**Computed density of states near the Fermi level and mean nearest-neighbour distance of crystals of space group P-4m2**

For 13 crystals of space group P-4m2, the density of states near the Fermi level and mean nearest-neighbour distance were computed with PBEsol in VASP. The table shows them. Unlike the other columns, the mean atomic mass follows directly from the formula.

| crystal | DOS within 0.2 eV of the Fermi level (states/eV per atom) | mean atomic mass (u) | mean nearest-neighbour distance (Å) |
|---|---|---|---|
| HfSnS4 | 0.110 | 71 | 2.50 |
| SiPb3 | 0.270 | 162 | 2.78 |
| In2Cu2SnSb | 0.334 | 100 | 2.75 |
| KCrCuN2 | 0.358 | 37 | 2.13 |
| AlSbAs2 | 0.371 | 75 | 2.55 |
| In2Au2SnSb | 0.397 | 144 | 2.87 |
| Ta2AgSb3 | 0.504 | 139 | 2.83 |
| V2AgSb3 | 0.566 | 96 | 2.77 |
| AlRuN2 | 0.650 | 39 | 1.89 |
| HfTaO4 | 0.672 | 71 | 2.06 |
| NiAgO2 | 0.674 | 50 | 1.96 |
| Cd2Co3Ni3C2 | 0.727 | 60 | 2.05 |
| TiCo3Ru3Mo | 1.037 | 78 | 2.58 |

There is a tendency for the mean nearest-neighbour distance to be larger in crystals whose mean atomic mass is higher. Not every pair follows the tendency. NiAgO2 has a higher mean atomic mass than KCrCuN2 (50 u against 37 u), yet its mean nearest-neighbour distance of 1.96 Å is smaller than the 2.13 Å of KCrCuN2. The mean nearest-neighbour distance is largest for In2Au2SnSb (2.87 Å) and smallest for AlRuN2 (1.89 Å).